## Calculated Debye temperature and Young's modulus for crystals of space group P6/mmm

This table holds the Debye temperature and Young's modulus of 11 crystals of space group P6/mmm. The numbers come from PET-OMAD-S calculations run in UPET.

| crystal | elastic Debye temperature (K) | Young's modulus (GPa) |
|---|---|---|
| CaPd5 | 329.8 | 156.5 |
| ScNbB4 | 955.0 | 463.7 |
| Sn | 215.6 | 71.4 |
| LiPt5 | 298.4 | 221.4 |
| ZrBe5 | 777.4 | 228.0 |
| LaCu5 | 262.4 | 84.8 |
| WO3 | 557.5 | 275.7 |
| BaPd5 | 272.5 | 123.0 |
| HfBe5 | 622.5 | 240.5 |
| SrGa2Ag3 | 231.8 | 71.6 |
| SrPd5 | 303.7 | 142.5 |

- ScNbB4 has the highest Young's modulus in the table, with 463.7 GPa. Sn has the lowest Young's modulus, with 71.4 GPa.
- Compare the Debye temperature and Young's modulus columns. Mostly, where the Debye temperature is higher, the Young's modulus is higher too.
- Not all crystals follow it. ZrBe5 has a higher Debye temperature than WO3, 777.4 K versus 557.5 K. Its Young's modulus, however, is lower: 228.0 GPa versus 275.7 GPa.
- In the series CaPd5 156.5 GPa, SrPd5 142.5 GPa, BaPd5 123.0 GPa, one element is replaced by the next one down its group. Each time, the Young's modulus decreases.